The values of minimum direct gaps shown here for 8 crystals of three elements come from revPBE calculations carried out in PySCF 2.15.1. For the structures, we used geometries relaxed with PBEsol. No calculation is needed for the mean atomic mass, which is fixed by the chemical formula.

```
crystal	structure	mean atomic mass (u)	minimum direct gap (eV)
CaSO4	F-43m	23	5.4
ScAl3N4	P3m1	23	3.1
Sb3AsS3	R3m	77	1.9
HfSnO3	cubic perovskite	69	1.8
Y2Se2O	Pnma	70	1.7
Bi3AsS3	R3m	114	1.5
Tl2SnSe3	P-1	127	0.8
InSbTe3	Cm	124	0.7
```

There is a general tendency here: where the mean atomic mass is higher, the minimum direct gap is usually smaller. Comparing Sb3AsS3 and HfSnO3 shows an exception. The mean atomic mass is higher for Sb3AsS3 (77 u) than for HfSnO3 (69 u). The minimum direct gap, however, is larger for Sb3AsS3 (1.9 eV) than for HfSnO3 (1.8 eV). In this set, InSbTe3 has the smallest minimum direct gap, at 0.7 eV, and CaSO4 the largest minimum direct gap, at 5.4 eV.